## Calculated volume per atom and maximum zone-centre phonon frequency without LO shift of crystals of space group P4/mmm

We calculate the volume per atom and maximum zone-centre phonon frequency without LO shift of 18 crystals of space group P4/mmm with SevenNet-0, using SevenNet, and collect the results in the table below.

```
crystal     volume per atom (Å³)  max. phonon at Γ, no LO shift (cm⁻¹)
LaScGa2O6                 11.438                                   781
HfMoN2                    10.973                                   438
Ca2LuTaO6                 13.985                                   828
LaTaPb2O6                 16.335                                   788
Mn6SiSnC2                 11.027                                   624
Ca2TiTaO6                 12.540                                   633
Sr2CdPdO4                 18.581                                   668
NaCa                      40.271                                   123
MnAl2Ir                   13.468                                   307
BaSrHf2O6                 14.511                                   748
Ca2VRhO6                  11.799                                   796
HfTi2PbO6                 11.878                                   761
SrTiSnPbO6                13.188                                   737
BaFeCO2                   13.307                                   744
LuYGa2O6                  11.156                                   781
ZrRuPb2O6                 13.916                                   636
KLaRu2O6                  12.583                                   535
Nd2NiSnO6                 12.815                                   768
```

The volume per atom goes up and down with no clear dependence on the maximum zone-centre phonon frequency without LO shift. Averaged over the 4 crystals that contain calcium, the volume per atom comes to 19.649 Å³. The other crystals give a mean of 13.227 Å³.